Table of effective electron mass, formation energy and band gap for crystals of four elements

Here we look at 8 crystals of four elements. Their effective electron mass, formation energy and band gap were calculated in GPAW with r2SCAN, and the table below shows the results. Keep in mind that the mean atomic mass needs no calculation at all: the formula alone determines it.

| crystal | electron mass (mₑ) | formation energy (eV/atom) | mean atomic mass (u) | band gap (eV) |
|---|---|---|---|---|
| In6SbAsP4 (Cm) | 0.04 | −0.346 | 84.12 | 0.4 |
| Ge7Te3Se3S (Cm) | 0.18 | −0.092 | 82.87 | 0.5 |
| Y2Sc3AlN6 (Cm) | 0.27 | −1.826 | 35.31 | 0.7 |
| CaSn2PbO6 (Pmm2) | 0.28 | −1.964 | 58.07 | 2.2 |
| Ca3AsPO8 (R3m) | 0.52 | −2.738 | 27.24 | 5.4 |
| HfSnTe2Se2 (C2) | 0.54 | −0.570 | 118.39 | 0.7 |
| YNbCd2O6 (Cc) | 0.66 | −2.429 | 50.26 | 3.1 |
| Ti2SiGeO8 (Imm2) | 1.36 | −2.735 | 27.04 | 1.9 |

Of all the crystals here, Ti2SiGeO8 has the largest effective electron mass (1.36 mₑ), while In6SbAsP4 has the smallest (0.04 mₑ). On the whole, the effective electron mass falls as the formation energy rises: where the formation energy is higher, the effective electron mass is usually smaller. Contrary to this tendency, HfSnTe2Se2 has a higher formation energy than CaSn2PbO6 (−0.570 eV/atom against −1.964 eV/atom), while its effective electron mass is larger (0.54 mₑ against 0.28 mₑ). Another counterexample is found in YNbCd2O6 and Ca3AsPO8, since YNbCd2O6 has the higher formation energy of the two (−2.429 eV/atom, compared with −2.738 eV/atom for Ca3AsPO8) and yet its effective electron mass, 0.66 mₑ, is larger than the 0.52 mₑ of Ca3AsPO8. Ca3AsPO8 and Ti2SiGeO8 have nearly equal formation energies, −2.738 eV/atom and −2.735 eV/atom, yet quite different effective electron masses, 0.52 mₑ and 1.36 mₑ. If we split the table into the 4 crystals that contain oxygen and the remaining ones, the mean effective electron mass is 0.71 mₑ for the first group and 0.26 mₑ for the second. Keep in mind that these calculations say nothing about whether every crystal here can be made, and some are known only on paper.